Results for crystals that contain silver: electron–phonon coupling constant, volume per atom, electron mean free path at 300 K and phonon-limited resistivity at 300 K

This table collects 7 crystals that contain silver. Their electron–phonon coupling constant, volume per atom, electron mean free path at 300 K and phonon-limited resistivity at 300 K were calculated with the unnamed code at the r2SCAN level.

```
crystal              electron–phonon coupling λ  volume per atom (Å³)  electron mean free path at 300 K (nm)  resistivity from phonons at 300 K (μΩ cm)
MgAg (CsCl type)                          0.235                  18.0                                  25.90                                          4
InAg3 (I4/mmm)                            0.335                  18.3                                  18.26                                          5
Al3Co2Ag (P4/mmm)                         0.219                  12.9                                  15.36                                         14
Ag3Sb (P-3m1)                             0.818                  19.9                                   8.62                                         14
AgPtMo2 (Pmm2)                            0.421                  15.6                                   6.40                                         22
Zr3Al3Ag2Pd (P-62m)                       0.247                  18.3                                   5.74                                         52
SrGa2Ag3 (P6/mmm)                         0.717                  20.9                                   4.73                                         32
```

On the whole, electron–phonon coupling constant and volume per atom rise together here: a larger electron–phonon coupling constant usually comes with a larger volume per atom. An example that goes the other way: the electron–phonon coupling constant of AgPtMo2 (0.421) is larger than that of Zr3Al3Ag2Pd (0.247), and still AgPtMo2 has a smaller volume per atom, 15.6 Å³ compared with 18.3 Å³.